Calculations with LDA, run in SIESTA, gave the maximum atomic spin moment and gap between filled and empty levels of 6 point defects in crystals that contain strontium, which are listed in the table. Structural relaxation had been carried out earlier with PBE, and the relaxed structures were used as given.

```json
[
  {"crystal": "BaSr2MgGe2O8", "crystal structure": "P-3m1", "defect": "P-doped, cell of 28 atoms", "max. spin moment of an atom (μB)": 0.602, "gap between filled and empty levels (eV)": 0.000},
  {"crystal": "BaSrSb4O12", "crystal structure": "P2/m", "defect": "Sb vacancy (site 2 of 2), cell of 35 atoms", "max. spin moment of an atom (μB)": 0.839, "gap between filled and empty levels (eV)": 0.062},
  {"crystal": "Sr2LiCoN2", "crystal structure": "P4_2/mnm", "defect": "Li-on-Co antisite, cell of 24 atoms", "max. spin moment of an atom (μB)": 1.467, "gap between filled and empty levels (eV)": 0.196},
  {"crystal": "SrI2", "crystal structure": "Pnma", "defect": "Te-doped, cell of 24 atoms", "max. spin moment of an atom (μB)": 0.779, "gap between filled and empty levels (eV)": 0.231},
  {"crystal": "BaSrTi2O6", "crystal structure": "I4mm", "defect": "4.17% As", "max. spin moment of an atom (μB)": 0.599, "gap between filled and empty levels (eV)": 0.292},
  {"crystal": "SrHfO3", "crystal structure": "cubic perovskite", "defect": "O interstitial, cell of 41 atoms", "max. spin moment of an atom (μB)": 0.981, "gap between filled and empty levels (eV)": 0.377}
]
```

The maximum atomic spin moment did not follow the gap between filled and empty levels in any clear way across these crystals. We compared the 3 crystals that contain barium with the rest: their mean maximum atomic spin moment was 0.680 μB, compared with 1.076 μB for the others. In this set, the maximum atomic spin moment was largest for the Li-on-Co antisite in Sr2LiCoN2, with 1.467 μB, and smallest for BaSrTi2O6 with 4.17% As, with 0.599 μB.